### Single layers, with calculated effective electron mass, mean nearest-neighbour distance and ionisation energy

The table listed the effective electron mass, mean nearest-neighbour distance and ionisation energy of 10 single layers, calculated with revTPSS in VASP 6.6.1.

| crystal | electron mass (mₑ) | mean nearest-neighbour distance (Å) | ionisation energy (eV) |
|---|---|---|---|
| Pb8SeS7 | 0.16 | 2.697 | 4.4 |
| PbS | 0.16 | 2.682 | 4.4 |
| Pb8Se5S3 | 0.14 | 2.758 | 4.4 |
| Pb2SeS | 0.15 | 2.742 | 4.4 |
| PbSe | 0.13 | 2.805 | 4.5 |
| Ge2Bi2Te5 | 0.10 | 3.007 | 5.1 |
| GaTe | 0.27 | 2.553 | 5.4 |
| Ge2Bi2Se5 | 0.12 | 2.829 | 5.6 |
| W2MoSe2S4 | 0.45 | 2.427 | 5.6 |
| Ge2Bi2S5 | 0.15 | 2.720 | 5.9 |

A larger effective electron mass mostly went together with a smaller mean nearest-neighbour distance. W2MoSe2S4 showed the largest effective electron mass in the table (0.45 mₑ), while the smallest effective electron mass, 0.10 mₑ, was found for Ge2Bi2Te5.